# Results for crystals that contain gallium: volume per atom and density

Using UPET with PET-OMat-S+D3(BJ), we calculated the volume per atom and density of 11 crystals that contain gallium. The table summarizes the values. The mean atomic mass in the table is not a result of the calculations. It follows directly from the formula.

| crystal | volume per atom (Å³) | mean atomic mass (u) | density (g/cm³) |
|---|---|---|---|
| AlGaIn4Sb6 (Cm) | 32.94 | 107.21 | 5.405 |
| GaInSe2 (P6_3mc) | 26.96 | 85.62 | 5.274 |
| GaTlSeS (P-6m2) | 25.93 | 96.28 | 6.166 |
| GaSe (R3m) | 24.48 | 74.35 | 5.044 |
| GaSe (C2/m) | 24.41 | 74.35 | 5.057 |
| AlGa2In2P5 (I-4m2) | 22.21 | 55.09 | 4.120 |
| Ga4AsP3 (R3m) | 20.84 | 55.84 | 4.451 |
| Y2AlGaN4 (R3m) | 11.61 | 41.32 | 5.912 |
| ScGaIn2N4 (R3m) | 11.55 | 50.04 | 7.195 |
| Sc2AlGaO6 (Cm) | 11.10 | 28.26 | 4.227 |
| AlGa2N3 (P-3m1) | 9.07 | 34.74 | 6.360 |

Of the crystals in the table, AlGaIn4Sb6 has the largest volume per atom, at 32.94 Å³, and AlGa2N3 has the smallest, at 9.07 Å³. The volume per atom and the mean atomic mass mostly move in the same direction. A crystal with a larger volume per atom usually also has a higher mean atomic mass. One exception: GaInSe2 has a larger volume per atom than GaTlSeS (26.96 Å³ against 25.93 Å³), while the mean atomic mass of GaInSe2 is lower (85.62 u against 96.28 u). The mean volume per atom is 10.74 Å³ for the 3 crystals that contain nitrogen, and 23.61 Å³ for all the others.